### The maximum zone-centre phonon frequency without LO shift, minimum optical phonon frequency and mean nearest-neighbour distance of crystals that contain gallium

For 17 crystals that contain gallium, the maximum zone-centre phonon frequency without LO shift, minimum optical phonon frequency and mean nearest-neighbour distance were calculated with PET-MAD-S 1.6+D3(BJ) using UPET, and the results are collected in the following table. The column for mean atomic mass comes from the chemical formula alone and not from the calculations.

\begin{tabular}{lrrrr}
\hline
crystal & max. phonon at Γ, no LO shift (cm⁻¹) & min. optical phonon at Γ (cm⁻¹) & mean nearest-neighbour distance (Å) & mean atomic mass (u) \\
\hline
GaAlN2 (P-4m2) & 703.96 & 263.93 & 1.901 & 31.18 \\
Sc3GaN4 (Cmmm) & 685.99 & 84.45 & 2.180 & 32.58 \\
AlGa4N5 (R3m) & 793.78 & 91.97 & 1.923 & 37.59 \\
GaB5Sb3N3 (C2) & 1334.66 & -80.90 & 1.695 & 44.26 \\
Al2Ga3InP6 (R3) & 453.33 & 74.49 & 2.367 & 46.98 \\
Ga3In3WO12 (R3) & 891.25 & 82.36 & 1.939 & 48.92 \\
AlGaAg2S4 (I-4) & 429.86 & 39.21 & 2.329 & 55.09 \\
Al2GaAs3 (P3m1) & 383.87 & 62.24 & 2.443 & 58.08 \\
Al2Ga5As5P2 (R3m) & 413.37 & 37.04 & 2.403 & 59.94 \\
GaAlAs2 (R3m) & 368.59 & 67.21 & 2.444 & 61.64 \\
Al2Ga2SbAs3 (Amm2) & 375.68 & 56.99 & 2.472 & 67.49 \\
Ga4Se3S (P-6m2) & 338.49 & 13.76 & 2.423 & 68.48 \\
Ga3SbAsP (P3m1) & 347.98 & 52.12 & 2.428 & 72.80 \\
GaIn2SbP2 (P3m1) & 364.39 & 27.75 & 2.491 & 80.51 \\
GaInSe3 (P6\_3/mmc) & 270.86 & -131.76 & 2.588 & 84.29 \\
GaAlSb2 (R3m) & 323.52 & 43.87 & 2.652 & 85.06 \\
GaInTe3 (Cmc2\_1) & 228.40 & 26.81 & 2.674 & 113.47 \\
\hline
\end{tabular}

- Among the crystals in the table, GaInTe3 has the largest mean nearest-neighbour distance, at 2.674 Å, and GaB5Sb3N3 the smallest, at 1.695 Å.
- A larger mean nearest-neighbour distance usually goes together with a lower maximum zone-centre phonon frequency without LO shift in this table.
- A case that does not fit is that of Al2Ga2SbAs3 and Ga4Se3S. The mean nearest-neighbour distance is 2.472 Å for Al2Ga2SbAs3 and 2.423 Å for Ga4Se3S, and the maximum zone-centre phonon frequency without LO shift is 375.68 cm⁻¹ and 338.49 cm⁻¹, so the crystal with the larger mean nearest-neighbour distance here has the higher maximum zone-centre phonon frequency without LO shift.

By convention, the table gives imaginary phonon frequencies as negative values. When a structure has an imaginary frequency, it is not stable in that form. Not all of these crystals are necessarily obtainable in practice, since calculations like these cannot show that, and some exist only on paper.